# Elastic constant C13, elastic constant C11, bulk modulus and density across crystals of two elements, as calculated

Each of the 13 crystals of two elements in this table has its elastic constant C13, elastic constant C11, bulk modulus and density from a PET-MAD-S 1.6 calculation run in UPET.

| crystal | structure | C13 (GPa) | C11 (GPa) | bulk modulus (GPa) | density (g/cm³) |
|---|---|---|---|---|---|
| ZrHf5 | P-6m2 | 33.36 | 146.59 | 82 | 11.996 |
| Nb2C | CdI2 type | 136.62 | 351.40 | 203 | 7.723 |
| Ge5Pb3 | P3m1 | 43.59 | 59.31 | 43 | 7.083 |
| SnC | P6_3mc | 55.11 | 262.42 | 135 | 6.749 |
| Mg2Cu5 | I4/mmm | 75.76 | 101.75 | 87 | 6.422 |
| Ge3Pb | P3m1 | 30.21 | 87.04 | 51 | 6.390 |
| Nb3Se4 | P6_3/m | 46.45 | 112.03 | 70 | 6.380 |
| Sn4Pb | I-4m2 | 29.59 | 62.53 | 37 | 6.147 |
| ZrO2 | P4_2/mnm | 145.70 | 239.75 | 206 | 5.303 |
| VB2 | P6/mmm | 55.70 | 622.03 | 242 | 5.203 |
| Si5Sn | R32 | 80.54 | 75.82 | 66 | 4.068 |
| CO2 | P4_12_12 | 66.13 | 373.25 | 142 | 3.267 |
| Sc4C3 | R-3m | 76.20 | 177.12 | 114 | 3.177 |

The highest elastic constant C13 in the table belongs to ZrO2, at 145.70 GPa, and the lowest elastic constant C13 to Sn4Pb, at 29.59 GPa. Sorting the table by bulk modulus reveals a broad trend: crystals with a higher bulk modulus mostly have a higher elastic constant C13 too. The rule does not hold for every pair. SnC has a higher bulk modulus than Si5Sn (135 GPa against 66 GPa), yet a lower elastic constant C13 (55.11 GPa against 80.54 GPa). Comparing VB2 with Sc4C3 gives one more exception. The higher bulk modulus belongs to VB2, at 242 GPa against 114 GPa, but its elastic constant C13 of 55.70 GPa is still lower than the 76.20 GPa of Sc4C3. A mean elastic constant C13 of 34.46 GPa for the 3 crystals that contain lead stands against 77.16 GPa for all the others.